Here we list formation energy, density and mean nearest-neighbour distance for 12 crystals that contain antimony. The calculations used PBE and were run in VASP 6.6.1. The mean atomic mass is given by the formula of each crystal. It is not a result of the calculations.

\begin{tabular}{lrrrrr}
\hline
crystal & structure & formation energy (eV/atom) & mean atomic mass (u) & density (g/cm³) & mean nearest-neighbour distance (Å) \\
\hline
In2B2SbN3 & Cm & 0.1667 & 51.9 & 5.274 & 1.740 \\
Zn2PbSb & Pm & 0.1101 & 114.9 & 8.188 & 2.809 \\
Al4In4Sb5As3 & P3m1 & -0.1613 & 87.5 & 4.741 & 2.674 \\
AlGa5Sb6 & C222 & -0.1628 & 92.2 & 5.090 & 2.692 \\
AlIn2SbP2 & Imm2 & -0.2175 & 73.4 & 4.438 & 2.557 \\
Al3InSb2P2 & Pm & -0.2595 & 62.7 & 3.954 & 2.505 \\
B6SbN5 & Cm & -0.4086 & 21.4 & 4.336 & 1.619 \\
BaCd2Sb2 & P-3m1 & -0.5472 & 121.1 & 6.001 & 3.056 \\
SbBrO2 & P4/mmm & -0.7247 & 58.4 & 4.646 & 2.149 \\
LaGaPd2Sb & Pma2 & -0.8613 & 108.6 & 8.343 & 2.718 \\
Cs3Sb2I9 & P-3m1 & -1.0389 & 127.5 & 4.283 & 3.268 \\
BaLa3Sb3S & P-6m2 & -1.2377 & 118.9 & 4.926 & 3.060 \\
\hline
\end{tabular}

The largest mean nearest-neighbour distance belongs to Cs3Sb2I9 (3.268 Å). The smallest mean nearest-neighbour distance belongs to B6SbN5 (1.619 Å). The table shows a trend. Where the mean atomic mass is higher, the mean nearest-neighbour distance is mostly larger. Compare BaCd2Sb2 and BaLa3Sb3S. BaCd2Sb2 has the higher mean atomic mass, 121.1 u against 118.9 u. But its mean nearest-neighbour distance is smaller, 3.056 Å against 3.060 Å.